This table covers 13 crystals that contain tellurium. It gives their volume per atom and bulk modulus, calculated with PET-OMat-S+D3(BJ). The program was UPET 0.3.1.

| crystal | structure | volume per atom (Å³) | bulk modulus (GPa) |
|---|---|---|---|
| Mg4Zn4Te7Se | Pm | 29.8 | 42 |
| Cd6Te5Se | P31m | 33.6 | 41 |
| Zn6TeS5 | C2 | 20.7 | 70 |
| Bi3Te2S | P-3m1 | 31.5 | 39 |
| InCuTeS | P1 | 25.0 | 58 |
| AlGaCuAgTe4 | I-4 | 28.5 | 52 |
| Mg3TeSe2 | I-4m2 | 28.1 | 45 |
| WMoTe4 | C2/m | 24.3 | 52 |
| Bi6TeSe5 | P3m1 | 30.0 | 38 |
| GaSb3Te5Se | Pm | 29.4 | 33 |
| GaInTeSe | Pm | 29.6 | 28 |
| BiSb7Te12 | R3m | 32.2 | 28 |
| Y2Ni2SiTe | R3m | 19.3 | 100 |

The bulk modulus and the volume per atom tend to move in opposite directions. A higher bulk modulus usually comes with a smaller volume per atom. An exception: Cd6Te5Se has a higher bulk modulus than GaInTeSe (41 GPa against 28 GPa). Its volume per atom is larger all the same (33.6 Å³ against 29.6 Å³).